### Films that contain nitrogen: electron affinity, minimum direct gap and ionisation energy

Using VASP 6.6.1 with PW91, we computed the electron affinity, minimum direct gap and ionisation energy of 7 films that contain nitrogen. The table gives the values. All calculations started from structures that had been relaxed with PBEsol.

```
crystal           crystal structure                    film  electron affinity (eV)  minimum direct gap (eV)  ionisation energy (eV)
Sc2AlN3(100)                 Cmc2_1                   5.3 Å                     2.1                     0.82                    2.89
Ba9Al2GaN9(0001)                  –  8 Å, Al at the surface                     2.2                     0.79                    2.91
Ba3GaN3(0001)                     –  8 Å, Ga at the surface                     2.3                     0.78                    2.93
ScAlN2(010)                    C2/m                   7.6 Å                     3.2                     0.79                    3.85
AlB2N3(100)                   I-4m2                   5.4 Å                     3.6                     2.91                    5.63
Si3N4(0001)                  P6_3/m                   7.3 Å                     3.9                     1.92                    5.83
SiGeN2O(100)                   P2_1                   9.6 Å                     3.9                     3.03                    6.81
```

The minimum direct gap ranged from 0.78 eV for Ba3GaN3(0001) to 3.03 eV for SiGeN2O(100). Crystals with a higher ionisation energy mostly had a larger minimum direct gap as well, though not in every case. The trend did not hold for Ba3GaN3(0001) and Sc2AlN3(100): Ba3GaN3(0001) had the higher ionisation energy (2.93 eV, against 2.89 eV for Sc2AlN3(100)), but its minimum direct gap, 0.78 eV, was smaller than that of Sc2AlN3(100), 0.82 eV.